The maximum zone-centre phonon frequency without LO shift and lattice parameter b of crystals of space group Immm that contain nitrogen

The table below collects the maximum zone-centre phonon frequency without LO shift and lattice parameter b of 10 crystals of space group Immm that contain nitrogen, all of which were calculated with PET-OMat-S in UPET.

| crystal | max. phonon at Γ, no LO shift (cm⁻¹) | b (Å) |
|---|---|---|
| Sc2BN3 | 705 | 4.650 |
| Sc2Al2InN5 | 703 | 4.474 |
| Cr3CN2 | 622 | 4.110 |
| ZrMo2N3 | 618 | 4.336 |
| Sc2AlN3 | 613 | 4.468 |
| NbCr4N5 | 583 | 4.207 |
| Sc2GaN3 | 582 | 4.521 |
| Zr2Ti3N5 | 562 | 4.424 |
| Sc2InN3 | 533 | 4.591 |
| Hf4NbN5 | 529 | 4.520 |

Of all the crystals listed, Sc2BN3 shows the highest maximum zone-centre phonon frequency without LO shift (705 cm⁻¹), while the lowest maximum zone-centre phonon frequency without LO shift belongs to Hf4NbN5 (529 cm⁻¹). For the crystals considered here, knowing the maximum zone-centre phonon frequency without LO shift says little about the lattice parameter b, as no consistent relation between them can be seen. Each step down the group in the series Sc2BN3 705 cm⁻¹, Sc2AlN3 613 cm⁻¹, Sc2GaN3 582 cm⁻¹, Sc2InN3 533 cm⁻¹ brings a decrease in the maximum zone-centre phonon frequency without LO shift.